### Calculated volume per atom, net spin moment per atom outside the frozen 4f shells and formation energy of crystals of space group Cmcm

The table lists the calculated volume per atom, net spin moment per atom outside the frozen 4f shells and formation energy of 6 crystals of space group Cmcm, obtained at the PBE+U level with VASP 6.6.1. Do not count the mean atomic mass among the results. You can work it out from the formula.

```
crystal      volume per atom (Å³)  mean atomic mass (u)  net moment per atom, without frozen 4f (μB)  formation energy (eV/atom)
Eu2TmSn5                     28.3                 133.3                                        0.000                       -0.56
SmGd2Ge2Pb3                  26.6                 154.0                                        0.000                       -0.42
PrGdS3                       24.8                  78.9                                        1.400                       -2.34
PrEuAg5Si                    23.2                 107.5                                        0.890                       -0.25
SmEu2InCo3                   22.9                 106.6                                        1.764                       -0.04
SrNdCoO4                     13.2                  50.7                                        0.000                       -2.72
```

Which crystal has the largest volume per atom? It is Eu2TmSn5, at 28.3 Å³. The smallest belongs to SrNdCoO4, at 13.2 Å³. A rough rule holds in this set. A larger volume per atom tends to come with a higher mean atomic mass. Treat it as a tendency only. Here is a case that breaks the rule. Eu2TmSn5 has a volume per atom of 28.3 Å³, SmGd2Ge2Pb3 one of 26.6 Å³. So the volume per atom is larger for Eu2TmSn5. Its mean atomic mass is 133.3 u, though, and that is lower than 154.0 u for SmGd2Ge2Pb3.

These results say nothing about whether each crystal can be made. A few of them are known only on paper.